For 17 crystals that contain tin, the table lists the volume per atom and density as computed with PBE. I ran all calculations in GPAW.

\begin{tabular}{lrr}
\hline
crystal & volume per atom (Å³) & density (g/cm³) \\
\hline
CsRbSnBr2Cl4 (I-4m2) & 34.62 & 3.4 \\
Ca2Sn (Pnma) & 32.02 & 3.4 \\
CsSnI2Cl (P4/mmm) & 44.88 & 4.0 \\
RbKSn2O3 (R-3m) & 23.58 & 4.1 \\
HfSnS4 (I-4m2) & 26.10 & 4.5 \\
CsSnPbBr5 (Fmmm) & 37.20 & 4.8 \\
Sn4TeSe2S5 (Cm) & 26.58 & 4.8 \\
MgZn2SnO4 (P-42m) & 13.96 & 5.0 \\
SrTi2SnSe6 (P4/mmm) & 25.09 & 5.1 \\
Cu4SnAs10 (R3m) & 23.11 & 5.4 \\
Sn6Te3Se2S (C2) & 30.23 & 5.9 \\
Sr2SnPbO6 (C2/m) & 14.51 & 6.8 \\
In2NiSn (Heusler) & 21.93 & 7.7 \\
CeLuSn6 (P4/mmm) & 26.00 & 8.2 \\
CuAuSn2 (P-6m2) & 21.50 & 9.6 \\
PtSnPbC (P3m1) & 21.62 & 10.2 \\
Cu3AgAu2Sn2 (Amm2) & 17.35 & 11.1 \\
\hline
\end{tabular}

I observe a tendency for the density to decrease as the volume per atom increases, with some exceptions. An exception is found for CeLuSn6 and MgZn2SnO4: the volume per atom of CeLuSn6 is larger (26.00 Å³ against 13.96 Å³), yet its density is higher (8.2 g/cm³ against 5.0 g/cm³).

Density is the mean atomic mass divided by the volume per atom. Thus CeLuSn6, with a mean atomic mass of 128 u against 42 u for MgZn2SnO4, ends up denser although it has the larger volume per atom. The mean density is 8.7 g/cm³ for the 3 crystals that contain copper and 5.6 g/cm³ for those that do not. For HfSnS4 and CeLuSn6, the densities (4.5 g/cm³ and 8.2 g/cm³) differ clearly, although the volumes per atom (26.10 Å³ and 26.00 Å³) are nearly the same.